# Calculated mean nearest-neighbour distance and elastic constant C44 of crystals of space group R-3m

For 12 crystals of space group R-3m, the mean nearest-neighbour distance and elastic constant C44 were calculated with PET-OMat-S in UPET. The values are given below.

```
crystal     mean nearest-neighbour distance (Å)  C44 (GPa)
GeC                                       1.793     104.55
TaB2                                      1.959     226.06
NbCr4C5                                   2.064     155.77
TaCr4C5                                   2.072     164.91
CrMoC2                                    2.099     158.81
Sc4GaN5                                   2.230      87.88
LaCo2Si                                   2.488      16.68
Cu4Pt                                     2.557      49.81
MnRu3                                     2.621       1.63
AuIrTe2                                   2.623      12.07
Cd4SnSe3S2                                2.831      27.57
GdYBi2                                    3.182      37.91
```

The mean nearest-neighbour distance and the elastic constant C44 tend to move in opposite directions. Against the tendency, the elastic constant C44 of TaCr4C5 is higher than that of GeC (164.91 GPa against 104.55 GPa), although TaCr4C5 has the larger mean nearest-neighbour distance (2.072 Å against 1.793 Å).